### Computed pair interaction energy and density of states near the Fermi level of point defects in crystals that contain aluminium

The table below lists the pair interaction energy and density of states near the Fermi level of 6 point defects in crystals that contain aluminium. All values were calculated with r2SCAN in the unnamed code.

```
crystal	crystal structure	defect	pair interaction energy, negative for attraction (eV)	DOS within 0.4 eV of the Fermi level (states/eV per atom)
AlRh	CsCl type	far pair of Co dopants, cell of 32 atoms	0.016	0.32
NbAl6W	I4/mmm	close pair of Zn dopants, cell of 32 atoms	0.184	0.23
AlPd	CsCl type	middle pair of Ga dopants, cell of 32 atoms	0.001	0.32
TiAl2	I4_1/amd	close pair of Ge dopants, cell of 24 atoms	0.215	0.48
Mn3Al10	P6_3/mmc	middle pair of Ga dopants, cell of 26 atoms	-0.001	0.39
AlNi	CsCl type	far pair of Si dopants, cell of 32 atoms	0.421	0.32
```

No clear relation between pair interaction energy and density of states near the Fermi level could be seen in this table.